# Table of band gap and density for crystals of space group C2/m that contain oxygen

This table contains calculated band gap and density for 14 crystals of space group C2/m that contain oxygen. Method: r2SCAN. Code: VASP. The column of mean atomic mass is obtained directly from the composition.

```json
[
  {"crystal": "MnH4Cl2O2", "mean atomic mass (u)": 18, "band gap (eV)": 3.05, "density (g/cm³)": 2.324},
  {"crystal": "Mg2P2O7", "mean atomic mass (u)": 20, "band gap (eV)": 6.38, "density (g/cm³)": 3.178},
  {"crystal": "ScAlO3", "mean atomic mass (u)": 24, "band gap (eV)": 4.75, "density (g/cm³)": 3.536},
  {"crystal": "Ti2SiGeO8", "mean atomic mass (u)": 27, "band gap (eV)": 1.59, "density (g/cm³)": 4.719},
  {"crystal": "Zr3Si2O10", "mean atomic mass (u)": 33, "band gap (eV)": 3.15, "density (g/cm³)": 4.631},
  {"crystal": "Al3GaCu4O8", "mean atomic mass (u)": 33, "band gap (eV)": 2.02, "density (g/cm³)": 5.437},
  {"crystal": "K2MoO4", "mean atomic mass (u)": 34, "band gap (eV)": 4.75, "density (g/cm³)": 3.120},
  {"crystal": "Ag2Sb8O21", "mean atomic mass (u)": 49, "band gap (eV)": 0.00, "density (g/cm³)": 7.081},
  {"crystal": "La2LuAlO6", "mean atomic mass (u)": 58, "band gap (eV)": 4.26, "density (g/cm³)": 7.493},
  {"crystal": "Ba2LaRuO6", "mean atomic mass (u)": 61, "band gap (eV)": 0.98, "density (g/cm³)": 6.467},
  {"crystal": "SrBiO3", "mean atomic mass (u)": 69, "band gap (eV)": 0.56, "density (g/cm³)": 7.295},
  {"crystal": "ScTaPb2O6", "mean atomic mass (u)": 74, "band gap (eV)": 2.80, "density (g/cm³)": 9.110},
  {"crystal": "Tl2CO3", "mean atomic mass (u)": 78, "band gap (eV)": 2.85, "density (g/cm³)": 7.497},
  {"crystal": "Au4PIO4", "mean atomic mass (u)": 101, "band gap (eV)": 0.00, "density (g/cm³)": 9.784}
]
```

The density is highest for Au4PIO4 and lowest for MnH4Cl2O2, at 9.784 g/cm³ and 2.324 g/cm³ respectively. Crystals with a higher density tend to have a higher mean atomic mass. A deviation: Ti2SiGeO8 has density 4.719 g/cm³ and mean atomic mass 27 u, while K2MoO4 has density 3.120 g/cm³ and mean atomic mass 34 u. Although the density of Ti2SiGeO8 is higher, its mean atomic mass is lower. Although its atoms are heavier, K2MoO4 is less dense than Ti2SiGeO8. The reason is the volume per atom, which is 18.104 Å³ for K2MoO4 and 9.514 Å³ for Ti2SiGeO8.